The table lists 7 indium-doped crystals that contain germanium with their substitution energy and change in volume per atom. We calculated these values with PET-OMat-S, using UPET 0.3.1.

```
crystal,crystal structure,defect,substitution energy (eV),change in volume (%)
Si5GeSnC5,R3,"In-doped, cell of 24 atoms",3.055,3.86
Hf2GeO6,C222,"In-doped, cell of 36 atoms",2.833,3.12
Ni2SiGe,P2_1/m,"In-doped, cell of 32 atoms",1.098,2.31
Si2Ge13Sn,P3m1,"In-doped, cell of 48 atoms",0.788,0.77
CaGe2,P6_3mc,"In-doped, cell of 24 atoms",0.514,1.95
SiGe5Sn2,P3m1,"In-doped, cell of 32 atoms",0.362,-0.13
Cu2GeS3,Imm2,"In-doped, cell of 30 atoms",-0.582,1.34
```

In most cases, the crystals with a higher substitution energy also have a larger change in volume per atom. The trend does not hold for In-doped Si2Ge13Sn and In-doped CaGe2. In-doped Si2Ge13Sn has a substitution energy of 0.788 eV, which is higher than the 0.514 eV of In-doped CaGe2. Its change in volume per atom of 0.77 % is still smaller than the 1.95 % of In-doped CaGe2. The substitution energy reaches its maximum of 3.055 eV for In-doped Si5GeSnC5. Its minimum, −0.582 eV, belongs to In-doped Cu2GeS3.

Each defect is neutral. Its energy is computed for atoms exchanged with the pure elements.